The table below lists the longitudinal speed of sound, volume per atom, Young's modulus and formation energy of 7 crystals of space group Cmmm, calculated with PBE in SIESTA.

| crystal | longitudinal speed of sound (km/s) | volume per atom (Å³) | Young's modulus (GPa) | formation energy (eV/atom) |
|---|---|---|---|---|
| InAg2Sn | 2.91 | 21.810 | 17.16 | 0.06 |
| Li5Mg3 | 5.75 | 20.189 | 27.72 | -0.05 |
| Ni5Si3 | 6.50 | 11.058 | 196.72 | -0.49 |
| HfGeO4 | 6.59 | 11.451 | 260.32 | -2.45 |
| Al2Co | 6.93 | 12.857 | 167.65 | -0.33 |
| NbWO4 | 7.20 | 11.662 | 311.36 | -2.22 |
| Sc3AlN4 | 9.82 | 10.846 | 359.98 | -1.88 |

Young's modulus and longitudinal speed of sound tend to rise together here, with some exceptions. Compare Ni5Si3 with Al2Co. The Young's modulus of Ni5Si3 is higher (196.72 GPa against 167.65 GPa), yet its longitudinal speed of sound (6.50 km/s) is lower than that of Al2Co (6.93 km/s). At the top of the longitudinal speed of sound range sits Sc3AlN4 with 9.82 km/s. At the bottom is InAg2Sn with 2.91 km/s.